The table below gives the density and volume per atom for 8 crystals that contain oxygen. All numbers come from rigid-ion Morse calculations run in LAMMPS.

| crystal | structure | density (g/cm³) | volume per atom (Å³) |
|---|---|---|---|
| Mg2TiO4 | spinel | 3.521 | 10.81 |
| MgCo3O4 | Amm2 | 4.391 | 12.53 |
| MgMnO2 | R-3m | 4.523 | 10.21 |
| ZnSnO3 | Amm2 | 4.649 | 16.58 |
| Mg3Zn2O5 | I4/mmm | 5.044 | 9.34 |
| BaTiO3 | R-3 | 5.195 | 14.91 |
| ZrGe3O8 | P2/c | 5.398 | 11.21 |
| MnCoO2 | R-3m | 5.921 | 10.23 |

The volume per atom ranges from 9.34 Å³ for Mg3Zn2O5 to 16.58 Å³ for ZnSnO3. I could not find a clear trend between the density and the volume per atom in this table. The density in g/cm³ is 1.6605 times a quotient. That quotient is the mean atomic mass in u divided by the volume per atom in Å³. Of the crystals in the table, 4 contain magnesium. Their mean volume per atom is 10.72 Å³. The mean volume per atom of all others is 13.23 Å³.